### Films that contain tin: mean nearest-neighbour distance, density of states near the Fermi level and surface energy

For 12 films that contain tin, the mean nearest-neighbour distance, density of states near the Fermi level and surface energy were calculated with LDA using VASP. The results are given below.

```
crystal         crystal structure    film  mean nearest-neighbour distance (Å)  DOS within 0.2 eV of the Fermi level (states/eV per atom)  surface energy (J/m²)
LiMg2Sn(010)                   Cm   9.7 Å                               2.8985                                                      0.363                  0.669
Ag3Sn(100)                   Pmmn   7.1 Å                               2.8760                                                      0.289                  0.885
MgSn(100)                    Pmmn   7.1 Å                               2.8232                                                      0.404                  0.563
PtSn2(111)               fluorite   7.6 Å                               2.7514                                                      0.500                  0.709
AgAuSn2(10-10)              P-3m1  14.9 Å                               2.7500                                                      0.415                  0.837
Ag2PdSn(100)                 Pmmn   9.2 Å                               2.7397                                                      0.370                  1.057
CuAuSn2(010)                 Pnnm   3.6 Å                               2.6032                                                      0.520                  0.743
NiSnSb2(11-20)                R3m   6.3 Å                               2.5623                                                      0.706                  0.412
Cu3Sn(100)                   Pmmn   8.4 Å                               2.5608                                                      0.311                  1.193
Sc2Ni2Sn(100)              P4/mbm  10.5 Å                               2.5381                                                      0.574                  1.736
CoNiSiSn(110)                P4mm   6.8 Å                               2.3136                                                      0.680                  1.046
MoSnO4(100)                  Cmmm   6.6 Å                               1.9660                                                      0.613                  0.816
```

- Crystals with a larger mean nearest-neighbour distance tend to have a lower density of states near the Fermi level.
- PtSn2(111) and Cu3Sn(100) run against this tendency: PtSn2(111) has the larger mean nearest-neighbour distance (2.7514 Å against 2.5608 Å), yet its density of states near the Fermi level is higher (0.500 states/eV per atom against 0.311 states/eV per atom).
- The mean nearest-neighbour distance of NiSnSb2(11-20) (2.5623 Å) is close to that of Cu3Sn(100) (2.5608 Å), whereas the density of states near the Fermi level differs markedly, at 0.706 states/eV per atom and 0.311 states/eV per atom.
- Of the crystals listed, LiMg2Sn(010) has the largest mean nearest-neighbour distance (2.8985 Å) and MoSnO4(100) the smallest mean nearest-neighbour distance (1.9660 Å).